The table below gives the density, volume per atom and band gap of 11 crystals of space group R-3m, calculated with PBE+D3 in GPAW 26.7.0.

| crystal | density (g/cm³) | volume per atom (Å³) | band gap (eV) |
|---|---|---|---|
| MgF2 | 3.0 | 11.441 | 6.7 |
| ZnAu | 13.7 | 15.872 | 0.0 |
| Cu2Se | 5.7 | 19.854 | 0.6 |
| GaP | 4.0 | 21.031 | 0.8 |
| AuSn | 11.7 | 22.477 | 0.0 |
| MgCl2 | 2.3 | 22.637 | 5.5 |
| CdCl2 | 4.0 | 25.270 | 3.4 |
| MgBr2 | 3.8 | 27.106 | 4.3 |
| Bi2Se3 | 7.5 | 28.939 | 0.2 |
| Sb2Te3 | 6.4 | 32.270 | 0.0 |
| MgI2 | 4.4 | 34.859 | 3.3 |

- Here density and band gap tend to go in opposite directions: where the density is higher, the band gap is mostly smaller.
- MgF2 and MgCl2 run against this: MgF2 has the higher density (3.0 g/cm³ against 2.3 g/cm³), yet its band gap is larger (6.7 eV against 5.5 eV).
- The mean band gap is 5.0 eV for the 4 crystals that contain magnesium and 0.7 eV for all the others.